### Films that contain cobalt compared by net spin moment per atom and work function

The table below lists the net spin moment per atom and work function of 9 films that contain cobalt, all calculated with PBE in Quantum ESPRESSO. Each crystal structure was first relaxed with PBEsol, and the calculations started from these geometries.

\begin{tabular}{lrrrr}
\hline
crystal & crystal structure & film & net moment per atom (μB) & work function (eV) \\
\hline
Fe3Co5Pt2(110) & – & 10 Å, Pt at the surface & 1.76 & 5.3 \\
Co3Au(111) & Cu3Au type & 8.4 Å & 1.35 & 5.1 \\
Co5Pd2(110) & – & 9 Å, Pd at the surface & 1.32 & 4.7 \\
Co3Cu(100) & I4/mmm & 7.0 Å & 1.32 & 4.7 \\
CoRh(010) & Amm2 & 7.4 Å & 1.23 & 4.8 \\
CoPt(110) & – & 11 Å, Pt at the surface & 1.16 & 5.1 \\
CoCu(11-20) & WC type & 7.4 Å & 0.84 & 4.4 \\
InCo2Au(100) & – & 7 Å, Co at the surface & 0.83 & 4.5 \\
AlCoNi(11-20) & P3m1 & 6.5 Å & 0.46 & 4.3 \\
\hline
\end{tabular}

Crystals with a larger net spin moment per atom mostly have a larger work function as well, although this is a tendency rather than a strict rule. Co5Pd2(110) and CoPt(110) go against this. The net spin moment per atom is larger for Co5Pd2(110) (1.32 μB) than for CoPt(110) (1.16 μB), whereas the work function of Co5Pd2(110), 4.7 eV, is smaller than that of CoPt(110), 5.1 eV. Of the crystals in the table, Fe3Co5Pt2(110) has the largest net spin moment per atom, 1.76 μB, and AlCoNi(11-20) has the smallest, 0.46 μB.